Each row gives one of 9 crystals of space group R3m. The columns hold the mean nearest-neighbour distance, lattice thermal conductivity at 300 K, maximum zone-centre phonon frequency without LO shift and band gap, as calculated with PBEsol in VASP.

| crystal | mean nearest-neighbour distance (Å) | lattice thermal conductivity at 300 K (W/(m K)) | max. phonon at Γ, no LO shift (cm⁻¹) | band gap (eV) |
|---|---|---|---|---|
| AlN | 1.8934 | 207.4 | 845 | 3.706 |
| MgAlInO4 | 1.9438 | 23.5 | 704 | 2.567 |
| InGaZnO4 | 1.9849 | 21.2 | 625 | 1.159 |
| Y2ScGaN4 | 2.2862 | 3.6 | 606 | 0.493 |
| GaSiP | 2.3225 | 52.4 | 501 | 0.896 |
| Ga5Sb3P2 | 2.4697 | 15.0 | 349 | 0.000 |
| Ga5SbAs3P | 2.4411 | 17.9 | 343 | 0.000 |
| In5SbAs3P | 2.6284 | 9.6 | 296 | 0.000 |
| Cd2TeS | 2.6218 | 4.5 | 258 | 0.000 |

The band gap and the lattice thermal conductivity at 300 K tend to rise together. Some crystals do not follow this. Y2ScGaN4 has a larger band gap than Ga5Sb3P2, at 0.493 eV against 0.000 eV. Yet its lattice thermal conductivity at 300 K is lower, at 3.6 W/(m K) against 15.0 W/(m K). The lattice thermal conductivity at 300 K ranges from 3.6 W/(m K) for Y2ScGaN4 to 207.4 W/(m K) for AlN.